### Table of maximum gap near the Fermi level and maximum atomic spin moment for point defects in crystals that contain fluorine

Calculated values of maximum gap near the Fermi level and maximum atomic spin moment for 9 point defects in crystals that contain fluorine follow. Method: LDA. Program: CP2K 2026.2. Structures had been relaxed with PBEsol before these calculations.

| crystal | crystal structure | defect | max. gap near the Fermi level (eV) | max. spin moment of an atom (μB) |
|---|---|---|---|---|
| MnNiF4 | Cmmm | F vacancy (next to 1 Mn and 2 Ni), cell of 23 atoms | 0.21 | 4.86 |
| AlF3 | R-3c | Co-doped, cell of 32 atoms | 3.85 | 3.17 |
| CsHClF | Ima2 | Se-doped, cell of 32 atoms | 2.78 | 0.86 |
| KMgF3 | cubic perovskite | Hg-doped, cell of 35 atoms | 4.61 | 0.78 |
| CsBrF4 | Immm | F vacancy (site 1 of 3), cell of 23 atoms | 1.74 | 0.58 |
| RbKMg2F6 | P4/mmm | F vacancy (site 1 of 3), cell of 29 atoms | 5.07 | 0.50 |
| ZnF2 | P4_2/mnm | F interstitial, cell of 25 atoms | 2.88 | 0.45 |
| CaF2 | fluorite | Ca vacancy, cell of 23 atoms | 7.18 | 0.19 |
| CsCaF3 | cubic perovskite | Cs vacancy, cell of 34 atoms | 6.95 | 0.06 |

The largest maximum gap near the Fermi level belongs to the Ca vacancy in CaF2 (7.18 eV), the smallest maximum gap near the Fermi level to the F vacancy in MnNiF4 (0.21 eV). As a rule, the maximum atomic spin moment is smaller where the maximum gap near the Fermi level is larger. Against this, Co-doped AlF3 has a larger maximum gap near the Fermi level than the F vacancy in CsBrF4 (3.85 eV against 1.74 eV) but a larger maximum atomic spin moment (3.17 μB against 0.58 μB).